# Computed density of states at the Fermi level and energy above the bulk for single layers

For 7 single layers, I ran PBE+D3(BJ) calculations in GPAW and collected the density of states at the Fermi level and energy above the bulk in the table below.

\begin{tabular}{lrr}
\hline
crystal & DOS at the Fermi level (states/eV per atom) & energy above the bulk (J/m²) \\
\hline
Ni2CuI6 & 0.639 & 0.296 \\
HfTeSe & 0.269 & 0.452 \\
NbSnSeS3 & 0.442 & 0.398 \\
Ta2PdSe6 & 0.185 & 0.539 \\
YCl & 2.053 & 0.233 \\
CdSiS3 & 0.323 & 0.401 \\
V2BrClO2 & 0.831 & 0.277 \\
\hline
\end{tabular}

If you rank the rows by energy above the bulk, the density of states at the Fermi level comes out in exactly the opposite order. The 3 crystals that contain selenium have a mean density of states at the Fermi level of 0.299 states/eV per atom, against 0.962 states/eV per atom for the rest.